### Transverse speed of sound and volume per atom in a set of crystals of space group Cm

The following table holds calculated values. It gives the transverse speed of sound and volume per atom for 9 crystals of space group Cm. The calculations used Stillinger-Weber in LAMMPS. Unlike the other columns, the mean atomic mass does not come from the calculations. It is read off the formula.

```
crystal       mean atomic mass (u)  transverse speed of sound (km/s)  volume per atom (Å³)
Hg5Te4Se                       159                              1.36                32.521
ZnHg3Te4                       147                              1.45                32.287
CdHgS2                          94                              2.27                24.983
Zn3CdHg4Te8                    133                              1.58                31.597
Zn5Te4Se                        92                              2.10                27.186
Zn5CdTeSe3S2                    72                              2.62                23.565
ZnCd3Te2SeS                     96                              2.16                28.530
Zn3HgTe4                       113                              1.77                29.618
Zn6Se5S                         68                              2.42                22.302
```

The highest transverse speed of sound belongs to Zn5CdTeSe3S2. The lowest transverse speed of sound belongs to Hg5Te4Se. In most cases, the crystal with the larger volume per atom has the lower transverse speed of sound. Compare Zn5CdTeSe3S2 with Zn6Se5S. The volume per atom is larger for Zn5CdTeSe3S2 (23.565 Å³ against 22.302 Å³). The transverse speed of sound is higher for Zn5CdTeSe3S2 (2.62 km/s against 2.42 km/s). This runs against the tendency. The mean transverse speed of sound is 2.37 km/s for the 4 crystals that contain sulfur. It is 1.65 km/s for all other crystals.